A table of maximum atomic spin moments for crystals that contain vanadium

Calculations with r2SCAN in VASP 6.6.1 supply the maximum atomic spin moments of 18 crystals that contain vanadium, which the following table sets side by side. We take the structures as relaxed with PBE and do not relax them again. The mean atomic mass is simple arithmetic on the formula, not an output of the calculations.

| crystal | structure | mean atomic mass (u) | max. spin moment of an atom (μB) |
|---|---|---|---|
| GdV2Ge2 | I4/mmm | 80.9 | 6.9 |
| MgVPI | P4/mmm | 58.3 | 2.7 |
| V6AlIn | Pm-3 | 55.9 | 0.5 |
| V8CoNi3 | Pm-3m | 53.5 | 0.9 |
| HfTiVN3 | Imm2 | 53.2 | 1.8 |
| BaSrVSbO6 | Pm | 49.4 | 0.7 |
| V2AuRuO7 | C2 | 46.5 | 0.8 |
| TaNb2VO8 | Cmmm | 45.5 | 2.2 |
| MgVAsP | P-6m2 | 45.3 | 1.1 |
| V2WMoO8 | P1 | 42.5 | 1.8 |
| MgVP2 | P6_3/mmc | 34.3 | 0.9 |
| V2Mn2O7 | C2/m | 29.4 | 4.4 |
| Li3V2SbO6 | C2/m | 28.4 | 2.0 |
| VMnO4 | Pmn2_1 | 28.3 | 2.9 |
| VO2 | C2/m | 27.6 | 1.2 |
| Mg7V | Fm-3m | 27.6 | 2.8 |
| TiVO4 | Cmmm | 27.1 | 1.0 |
| TiVO4 | Pmc2_1 | 27.1 | 1.1 |

GdV2Ge2 has the largest maximum atomic spin moment in the table, 6.9 μB, while V6AlIn has the smallest, 0.5 μB. Knowing the maximum atomic spin moment of a crystal here tells us little about its mean atomic mass.